Young's modulus and volume per atom of crystals of space group F-43m

This section reports calculated Young's modulus and volume per atom for 14 crystals of space group F-43m. All values come from PET-OMAD-S calculations carried out in UPET.

```
crystal     Young's modulus (GPa)  volume per atom (Å³)
Si5PbN8                       427                 9.343
MgZnAl4O8                     263                 9.505
Zr5SiN8                       267                12.519
TiSn5N8                       254                12.800
ZnSnN2                        156                13.532
TiV4Mo                        113                13.994
Li2ZnGe                        81                14.002
TaV4Mo                        165                14.180
TaCuW2                        104                15.274
LiGaCdPt                       61                15.439
TiTaAlW                       117                15.993
MgSc4ZnS8                      79                20.616
GeSn14C                        46                31.016
MgIn4CdTe8                     32                32.473
```

Crystals with a larger volume per atom tend, on the whole, to have a lower Young's modulus. One departure from the trend involves TiTaAlW and Li2ZnGe. The volume per atom is 15.993 Å³ for TiTaAlW and 14.002 Å³ for Li2ZnGe, whereas the Young's modulus is 117 GPa and 81 GPa respectively, so the Young's modulus of TiTaAlW is higher despite its larger volume per atom. The 4 crystals that contain nitrogen have a mean Young's modulus of 276 GPa, against 106 GPa for the rest.